Volume per atom and density of crystals of space group P-4m2: calculated values

This table contains 16 crystals of space group P-4m2. For each, the volume per atom and density were calculated with LDA in GPAW.

```
crystal        volume per atom (Å³)  density (g/cm³)
SiPb2C                        23.01            8.201
Ti2MnAl2FePd2                 12.99            7.564
GaIn3N4                       14.02            6.962
In2SbN                        22.75            6.668
In2AsN                        20.39            6.485
Ba2Sr4SnPbO2                  27.51            5.934
In2PN                         19.36            5.889
In2SbAs                       30.20            5.861
Ge3Sn                         24.95            5.601
ScGaCdC2                      14.92            5.589
In2SbP                        28.73            5.524
AlGa3Sb4                      27.80            5.400
Al2BiSb                       29.64            5.387
MgZn3O4                       11.27            5.238
B2AsP                         12.28            4.309
AlGaAsP                       21.18            3.971
```

- The density is highest for SiPb2C, at 8.201 g/cm³, and lowest for AlGaAsP, at 3.971 g/cm³.
- Ordering the crystals by density gives no recognisable order in the volume per atom.
- For each crystal, density = mean atomic mass / volume per atom. Mass in u over volume in Å³, multiplied by 1.6605, yields g/cm³.